### Crystals of three elements compared by minimum optical phonon frequency and elastic constant C12

This brief covers 10 crystals of three elements. For each, it gives minimum optical phonon frequency and elastic constant C12. The values come from LDA calculations run in the unnamed plane-wave code.

```
crystal,structure,min. optical phonon at Γ (cm⁻¹),C12 (GPa)
NiRuSi,half-Heusler,226.96,219.31
Mn4Co3Ni,P4/mmm,113.60,184.55
MoSiC2,P6_3mc,76.96,160.53
Zn6SnO8,Fm-3m,62.04,137.85
TaGeC2,P6_3mc,49.13,111.85
Zr5Si2C3,R-3m,76.41,92.99
Al3BAs4,P-43m,102.01,62.76
Si2Pb3C,I-4m2,35.12,40.50
Rb2PdC2,P-3m1,39.64,22.20
TiSnS4,I-4,74.48,10.84
```

Sorting by minimum optical phonon frequency roughly sorts by elastic constant C12 too. The crystals with a higher minimum optical phonon frequency mostly show a higher elastic constant C12. The trend fails for Al3BAs4 and Zn6SnO8. By minimum optical phonon frequency, Al3BAs4 is ahead: 102.01 cm⁻¹ against 62.04 cm⁻¹. By elastic constant C12, the result is lower for Al3BAs4: 62.76 GPa against 137.85 GPa. The highest minimum optical phonon frequency belongs to NiRuSi, at 226.96 cm⁻¹. The lowest belongs to Si2Pb3C, at 35.12 cm⁻¹.